The table lists the band gap and ionisation energy of 7 sheets that contain sulfur, all calculated with rev-vdW-DF2 in CP2K 2026.2. Before these calculations, all structures were relaxed with a different method, r2SCAN+D3(BJ).

| crystal | form | band gap (eV) | ionisation energy (eV) |
|---|---|---|---|
| Hf4TiSnS12 | single layer | 0.544 | 6.6 |
| HfSn3S8 | 3 layers | 0.783 | 7.0 |
| ZrHf3Se3S5 | single layer | 0.794 | 6.1 |
| HfS2 | 3 layers | 1.269 | 6.6 |
| GaInSeS | 2 layers | 1.524 | 5.5 |
| MoSeS | single layer | 1.552 | 5.8 |
| Ga3In3Se4S2 | single layer | 1.559 | 5.9 |

- The table shows a tendency for the ionisation energy to drop as the band gap rises.
- An exception appears between Ga3In3Se4S2 (band gap 1.559 eV, ionisation energy 5.9 eV) and GaInSeS (band gap 1.524 eV, ionisation energy 5.5 eV). The band gap is larger for Ga3In3Se4S2, but its ionisation energy is higher.
- Crystals that contain hafnium (4 in the table) reach a mean band gap of 0.848 eV, compared with 1.545 eV for the rest.
- At the top of the band gap range stands Ga3In3Se4S2 with 1.559 eV. At the bottom stands Hf4TiSnS12 with 0.544 eV.